For 10 crystals of space group Pm that contain nitrogen, we report the band gaps as obtained from calculations with MS2, run in VASP. The crystal structures used here had already been relaxed with PBE before these calculations were run. Unlike the other columns, the mean atomic mass is not calculated in these runs. It is derived from the formula alone.

| crystal | mean atomic mass (u) | band gap (eV) |
|---|---|---|
| Ti2V2CN | 37 | 0.00 |
| Ti3Si3N8 | 24 | 1.97 |
| Si3Pb3N8 | 58 | 0.00 |
| Si2GeSn3N8 | 43 | 1.20 |
| Ti2Ta2CN | 81 | 0.00 |
| Ga2In2SbN3 | 67 | 0.00 |
| Zr3Si2GeN8 | 37 | 2.25 |
| ScAl2InN4 | 34 | 2.18 |
| Zr3Si3N8 | 34 | 2.15 |
| Ti2Nb2CN | 51 | 0.00 |

In general, the mean atomic mass runs against the band gap: where the band gap is larger, the mean atomic mass is usually lower. One departure from this trend is Zr3Si2GeN8: its band gap of 2.25 eV is larger than that of Ti3Si3N8 (1.97 eV), yet its mean atomic mass, 37 u, is higher than the 24 u of Ti3Si3N8.